Volume per atom and density calculated for crystals of space group P-3m1

Using GPAW 26.7.0, the volume per atom and density were calculated at the PBEsol level for 6 crystals of space group P-3m1, and the values are summarised in the following table.

\begin{tabular}{lrr}
\hline
crystal & volume per atom (Å³) & density (g/cm³) \\
\hline
Nb2CN & 10.6 & 8.27 \\
Ru3Mo2 & 14.2 & 11.59 \\
ScAl3Ni2 & 14.3 & 4.72 \\
Ca3Nb2SnO9 & 14.3 & 4.41 \\
GaIn2S3 & 20.5 & 5.33 \\
ZrTiO4 & 27.1 & 2.08 \\
\hline
\end{tabular}

The largest volume per atom in the table is that of ZrTiO4 (27.1 Å³), and the smallest is that of Nb2CN (10.6 Å³). A larger volume per atom is, on the whole, accompanied by a lower density.

GaIn2S3 and Ca3Nb2SnO9 depart from this pattern: with 20.5 Å³ against 14.3 Å³, GaIn2S3 has the larger volume per atom, yet its density of 5.33 g/cm³ is higher than the 4.41 g/cm³ found for Ca3Nb2SnO9. Its larger volume per atom notwithstanding, GaIn2S3 is denser than Ca3Nb2SnO9. This follows from the heavier average atom in GaIn2S3: 65.92 u, against 37.92 u. The volume per atom of Ru3Mo2 (14.2 Å³) is close to that of Ca3Nb2SnO9 (14.3 Å³), whereas their densities differ appreciably (11.59 g/cm³ and 4.41 g/cm³).